Crystals that contain phosphorus: densities of states near the Fermi level

Here we look at 10 crystals that contain phosphorus. Their densities of states near the Fermi level were calculated with WC, using GPAW, and are collected in the table. The atomic positions and cell shapes come from an earlier relaxation with r2SCAN. Unlike the other columns, the mean atomic mass comes straight from the formula and not from the calculations.

| crystal | structure | mean atomic mass (u) | DOS within 0.2 eV of the Fermi level (states/eV per atom) |
|---|---|---|---|
| AlGa2PN2 | P3m1 | 37.57 | 0.07 |
| Ga2PN | P3m1 | 46.11 | 0.08 |
| InBP2 | P-4m2 | 46.89 | 0.07 |
| WP2 | C2/m | 81.93 | 0.29 |
| AlPbP | P3m1 | 88.39 | 0.45 |
| Cu3PTe4 | I-42m | 91.50 | 0.25 |
| GaWP | C2 | 94.85 | 0.29 |
| WMoBiP3 | Cm | 96.95 | 0.20 |
| AlGa3Bi3P | Pmm2 | 111.76 | 0.07 |
| Ga2InBi2P | I-4m2 | 117.20 | 0.15 |

If we sort the crystals by density of states near the Fermi level, the mean atomic mass goes up and down without a clear pattern. The 5 crystals that contain gallium have a mean density of states near the Fermi level of 0.13 states/eV per atom. The others have a mean of 0.25 states/eV per atom.